The 10 crystals of space group P4/mmm that contain mercury below are listed with their volume per atom and density of states near the Fermi level, computed by r2SCAN in VASP. The mean atomic mass is not a calculated result. It follows from the chemical formula.

| crystal | volume per atom (Å³) | DOS within 0.2 eV of the Fermi level (states/eV per atom) | mean atomic mass (u) |
|---|---|---|---|
| GaHgRe2 | 16.081 | 0.899 | 160.68 |
| Hg3SnTe2S2 | 25.843 | 0.358 | 129.97 |
| Mg2ZnHgO4 | 11.208 | 0.085 | 47.32 |
| CsHgIBr2 | 38.047 | 0.123 | 124.04 |
| ZnAl6Hg | 16.678 | 0.336 | 53.48 |
| ZnHgSeS | 20.156 | 0.258 | 94.25 |
| HgSnSe2 | 25.225 | 0.229 | 119.31 |
| Hg4Te2SeS | 25.573 | 0.521 | 146.07 |
| HgCdTe2 | 28.249 | 0.445 | 142.05 |
| LiHgO | 13.352 | 0.194 | 74.51 |

Crystals with a higher density of states near the Fermi level tend to have a higher mean atomic mass. The trend does not hold for ZnAl6Hg relative to CsHgIBr2: density of states near the Fermi level 0.336 states/eV per atom against 0.123 states/eV per atom, mean atomic mass 53.48 u against 124.04 u. The crystal with the higher density of states near the Fermi level thus has the lower mean atomic mass.

Such calculations leave open whether all of these crystals can be made. A part of them exists only on paper.